For 9 crystals of space group P-3m1 that contain nitrogen, the table gives the formation energy and lattice parameter a that MACE yields at the MACE-MPA-0 level. The mean atomic mass does not come from the calculations but follows from the formula.

| crystal | mean atomic mass (u) | formation energy (eV/atom) | a (Å) |
|---|---|---|---|
| Nb4CN3 | 53.2 | −0.89 | 3.06 |
| Ti2InN3 | 42.1 | −0.97 | 3.13 |
| Ti2WN3 | 53.6 | −1.19 | 3.03 |
| Hf5NbN6 | 89.1 | −1.69 | 3.19 |
| Hf4Mo2BN | 116.3 | −0.38 | 3.19 |
| Ti2MoN3 | 39.0 | −1.25 | 3.01 |
| Ti2CrN3 | 31.6 | −1.34 | 2.99 |
| Zr3HfV2N6 | 53.2 | −1.19 | 3.11 |
| HfNb2N3 | 67.7 | −1.26 | 3.18 |

Replacing the element by the next one down its group, as in Ti2CrN3 2.99 Å, Ti2MoN3 3.01 Å, Ti2WN3 3.03 Å, increases the lattice parameter a each time. Crystals with a larger lattice parameter a mostly have a higher mean atomic mass as well. One exception involves Ti2InN3 and Ti2WN3. The lattice parameter a of Ti2InN3 is larger (3.13 Å against 3.03 Å), but its mean atomic mass is lower (42.1 u against 53.6 u). For the 4 crystals that contain hafnium, the mean lattice parameter a is 3.17 Å, while the remaining crystals average 3.04 Å.